Using SIESTA 5.4.2 with AM05, the minimum direct gap and effective electron mass were calculated for 17 crystals that contain silicon, and the table below presents them side by side. The structures used here were not relaxed with the same method but had been relaxed beforehand with PBEsol. The column for mean atomic mass stands apart from the rest, because it is determined by the formula rather than obtained from the calculations.

\begin{tabular}{lrrrr}
\hline
crystal & structure & minimum direct gap (eV) & electron mass (mₑ) & mean atomic mass (u) \\
\hline
SiO2 & P6\_3/mmc & 6.262 & 2.83 & 20.0 \\
ZrSiO4 & P2 & 4.646 & 1.80 & 30.6 \\
Si2GeO6 & C2 & 4.877 & 0.57 & 25.0 \\
SiS2 & I-42d & 3.042 & 0.50 & 30.7 \\
SnSiO4 & P2 & 2.734 & 0.49 & 35.1 \\
TiSiC2 & P3m1 & 0.686 & 0.46 & 25.0 \\
HfSi2SnO8 & Pm & 2.135 & 0.46 & 40.1 \\
Mg2HfSiO6 & Cc & 4.919 & 0.44 & 35.1 \\
Mg2SiSnO6 & Cc & 2.266 & 0.40 & 29.1 \\
SiC & R3m & 3.035 & 0.39 & 20.0 \\
HfSi2GeO8 & Imm2 & 2.512 & 0.37 & 36.3 \\
Si2GeSnO8 & Imm2 & 2.340 & 0.31 & 31.3 \\
Si9Ge5 & R3m & 0.972 & 0.28 & 44.0 \\
SiGe & R3m & 0.745 & 0.26 & 50.4 \\
Cd2SiSnO6 & R3 & 1.672 & 0.21 & 46.8 \\
ZnGa6SiN8 & P-42m & 1.830 & 0.19 & 39.0 \\
SiSn & R3m & 0.419 & 0.12 & 73.4 \\
\hline
\end{tabular}

SiO2 stands out with an effective electron mass of 2.83 mₑ, the largest in the table, while the effective electron mass of SiSn, at 0.12 mₑ, is the smallest. A general trend links the two properties, in that a larger minimum direct gap usually comes with a larger effective electron mass. Compare Si2GeSnO8 with TiSiC2: Si2GeSnO8 has the larger minimum direct gap, 2.340 eV against 0.686 eV, while its effective electron mass of 0.31 mₑ is smaller than the 0.46 mₑ of TiSiC2.